Calculated band gap and mean nearest-neighbour distance for crystals that contain oxygen

This report covers 7 crystals that contain oxygen. Their band gap and mean nearest-neighbour distance were obtained from LDA calculations carried out with the unnamed plane-wave code.

```
crystal,band gap (eV),mean nearest-neighbour distance (Å)
LaAgSO (P3m1),0.00,2.373
Ta2SeO3 (P3m1),0.00,2.148
TiO2 (P4_2/mnm),1.86,1.928
Zn3BeCd4O8 (Pm),0.17,1.911
LiNbO3 (R3c),3.50,1.905
WSnO5 (I4mm),2.24,1.843
SiGeO4 (P-6m2),4.31,1.624
```

There is a tendency in the table: a larger band gap mostly comes with a smaller mean nearest-neighbour distance. The tendency does not hold for TiO2 and Zn3BeCd4O8. The band gap of TiO2 is larger, 1.86 eV compared with 0.17 eV, but its mean nearest-neighbour distance, 1.928 Å, is larger than that of Zn3BeCd4O8, 1.911 Å.

Band gaps calculated with LDA are usually smaller than measured ones.